## Calculated volume per atom and elastic constant C11 for crystals that contain nickel

This table holds calculated volume per atom and elastic constant C11 for 9 crystals that contain nickel. The method was PET-OMat-S, and the program was UPET 0.3.1.

| crystal | volume per atom (Å³) | C11 (GPa) |
|---|---|---|
| FeNi2SbO6 (R3) | 10.9 | 293.4 |
| La2NiCuSb4 (P-4m2) | 24.7 | 112.1 |
| Co3NiRu (I4mm) | 11.6 | 147.5 |
| Ni3Ag (Fm-3m) | 12.5 | 139.3 |
| NiCu2Sn (P-6m2) | 16.1 | 96.7 |
| Co3Ni3Cu2 (P-4m2) | 11.1 | 241.7 |
| AlFeCoNi (P4mm) | 11.8 | 183.0 |
| Fe4Ni2PdPt (P4/mmm) | 12.6 | 211.5 |
| In3Ni6CuAg2 (P-6m2) | 16.2 | 145.2 |

At the ends of the volume per atom range stand FeNi2SbO6, with 10.9 Å³, and La2NiCuSb4, with 24.7 Å³. Where the elastic constant C11 is higher, the volume per atom is mostly smaller. The tendency fails for Fe4Ni2PdPt and Co3NiRu: elastic constant C11 211.5 GPa against 147.5 GPa, volume per atom 12.6 Å³ against 11.6 Å³. The crystal with the higher elastic constant C11, Fe4Ni2PdPt, has the larger volume per atom. The 4 crystals that contain copper have a mean volume per atom of 17.0 Å³, the others one of 11.9 Å³.